Calculated values of effective hole mass and effective electron mass follow for 6 crystals of four elements. Method: PBE+D3. Program: CP2K. Before these calculations, each structure was relaxed using LDA. The mean atomic mass comes from the formula, not from the calculations.

```
crystal            hole mass (mₑ)  mean atomic mass (u)  electron mass (mₑ)
AlGaIn2As4 (Pmm2)             0.1                 78.25                0.04
Cd6Te3SeS2 (Cm)               0.2                100.03                0.08
AlGaIn2P4 (Pmm2)              0.2                 56.28                0.14
MgZn2CdO4 (Pm)                0.5                 41.43                0.17
Cd4PbSeS4 (I-4m2)             1.5                 86.41                0.20
Ge4SN4O (Cm)                  2.1                 39.46                0.30
```

Of the crystals listed, Ge4SN4O has the largest effective hole mass (2.1 mₑ). The smallest belongs to AlGaIn2As4 (0.1 mₑ). On the whole, the effective electron mass is larger where the effective hole mass is larger. Among the crystals, the 3 that contain sulfur average 1.3 mₑ in effective hole mass. The others average 0.3 mₑ.